# Net spin moments per atom for a set of crystals that contain chromium

For 10 crystals that contain chromium, we collect here the net spin moments per atom as obtained from PBE calculations carried out in VASP. The mean atomic mass simply reflects the formula of each crystal and is not a calculated result.

\begin{tabular}{lrrr}
\hline
crystal & structure & net moment per atom (μB) & mean atomic mass (u) \\
\hline
Cr2TlCo & Heusler & 1.9 & 91.8 \\
Sr2Cr2In & C2/c & 0.0 & 78.8 \\
TaCr6Ge4Sn2 & P6/mmm & 0.0 & 78.5 \\
Zr9Cr4Fe & P6\_3/mmc & 0.1 & 77.5 \\
Ta2CrCo5B2 & P4/mbm & 0.4 & 73.0 \\
Nb3Cr2Al2Ga11 & Cmmm & 0.0 & 66.9 \\
MnCr4In & P6\_3mc & 0.2 & 63.0 \\
CrFe & CsCl type & 0.9 & 53.9 \\
CrAl4Ni15 & P4/mmm & 0.1 & 52.0 \\
Ba3Cr2O8 & R-3m & 0.2 & 49.5 \\
\hline
\end{tabular}

The mean atomic mass does not follow the net spin moment per atom in any recognizable way across these crystals. The calculations leave open whether all of these crystals can be made. Several exist, so far, only on paper.